# Calculated transverse speed of sound, Poisson's ratio and elastic constant C44 of crystals that contain antimony

For 7 crystals that contain antimony, the transverse speed of sound, Poisson's ratio and elastic constant C44 were calculated with SevenNet-l3i5 in SevenNet. The values are collected in the following table.

| crystal | structure | transverse speed of sound (km/s) | Poisson's ratio | C44 (GPa) |
|---|---|---|---|---|
| CdSiSb2 | I-42d | 1.596 | 0.36 | 16.38 |
| Cd2BiSbO6 | R3 | 2.179 | 0.34 | 30.05 |
| AlGa2Sb3 | I-4m2 | 1.858 | 0.27 | 20.99 |
| Al5SbAs3P | R3m | 2.908 | 0.29 | 26.71 |
| AlTlSb2 | P-4m2 | 1.356 | 0.37 | 12.13 |
| PbSb2O6 | R3 | 1.642 | 0.29 | 28.25 |
| AlGa3Sb3P | P3m1 | 2.066 | 0.30 | 18.66 |

- A crystal with a higher transverse speed of sound usually also has a higher elastic constant C44, with some exceptions.
- One counterexample is AlGa3Sb3P, whose transverse speed of sound of 2.066 km/s is higher than that of PbSb2O6 (1.642 km/s). Its elastic constant C44 of 18.66 GPa is nevertheless lower than the 28.25 GPa found for PbSb2O6.
- Of all entries, Al5SbAs3P shows the highest transverse speed of sound and AlTlSb2 the lowest, with values of 2.908 km/s and 1.356 km/s.

Calculations of this kind do not show whether all of these crystals can be made, and some of them exist only on paper.